Fermi velocity, density and formation energy of crystals that contain tin

The table lists the Fermi velocity, density and formation energy of 6 crystals that contain tin, calculated with PBEsol in SIESTA.

```
crystal,mean Fermi velocity (×10⁵ m/s),density (g/cm³),formation energy (eV/atom)
Ni3Sn (Cu3Au type),1.4,9.75,-0.17
NiAgSn2 (P-3m1),7.8,8.58,-0.07
SnP (I4mm),13.5,5.65,-0.06
Au3Sn (Fm-3m),11.3,15.50,-0.06
InAgSn (half-Heusler),9.8,7.40,0.17
SiSn (CsCl type),13.8,5.84,0.40
```

Where the formation energy is higher, the Fermi velocity is usually higher as well. One exception is InAgSn. It has a higher formation energy than SnP, 0.17 eV/atom against -0.06 eV/atom, but a lower Fermi velocity, 9.8 ×10⁵ m/s against 13.5 ×10⁵ m/s. The highest formation energy is found for SiSn and the lowest for Ni3Sn, with 0.40 eV/atom and -0.17 eV/atom.